**Calculated values of volume per atom and density across crystals of space group P3m1**

For 8 crystals of space group P3m1, we calculated the volume per atom and density with PET-MAD-S 1.6, using UPET 0.3.1, and the results are collected in the table below. Unlike the other columns, the mean atomic mass comes from the formula rather than from the calculations.

```
crystal     mean atomic mass (u)  volume per atom (Å³)  density (g/cm³)
AlGa3Sb4                    90.4                29.072             5.16
Ge3Sn                       84.1                26.136             5.35
AlSb2AsP2                   67.9                30.278             3.72
ScGaAs2                     66.1                25.744             4.27
MgGeAs2                     61.7                25.290             4.05
HfSi3Ge2C2                  54.0                14.890             6.02
Mg2Zn2SeS3                  44.3                21.953             3.35
SiC7                        14.0                 6.777             3.44
```

The values of the volume per atom span from 6.777 Å³, found for SiC7, to 30.278 Å³, found for AlSb2AsP2. As a rule, though not without exceptions, a larger volume per atom goes along with a higher mean atomic mass in this set.

An exception is AlSb2AsP2: its volume per atom is larger than that of AlGa3Sb4 (30.278 Å³ against 29.072 Å³), yet its mean atomic mass is lower (67.9 u against 90.4 u). Averaged over the 3 crystals that contain arsenic, the volume per atom is 27.104 Å³, compared with 19.766 Å³ for the remaining ones.